**Table of density and formation energy for crystals of space group P6_3/mmc**

This table covers 13 crystals of space group P6_3/mmc. For each of them it gives the density and formation energy. The values come from PBE calculations run in SIESTA 5.4.2.

```
crystal  density (g/cm³)  formation energy (eV/atom)
VMo2N3              8.14                       -0.84
SrMg2               2.41                       -0.15
LaAlO3              5.09                       -3.19
CsCuCl3             3.62                       -1.29
K3Bi                3.12                       -0.36
Ta2Sb              13.81                        0.30
Ca2Sn               3.59                       -0.69
NiSi                4.65                        0.04
TiC                 4.08                       -0.68
NiAgO2              7.05                       -0.66
LiAuSn              8.88                       -0.39
CsCuBr3             4.55                       -1.14
CsCuI3              5.00                       -0.94
```

No clear tendency links the formation energy to the density here. The series CsCuCl3 3.62 g/cm³, CsCuBr3 4.55 g/cm³, CsCuI3 5.00 g/cm³ follows one group of the periodic table downward. Each step raises the density. No crystal in the table exceeds the density of Ta2Sb, which is 13.81 g/cm³. None falls below that of SrMg2, which is 2.41 g/cm³.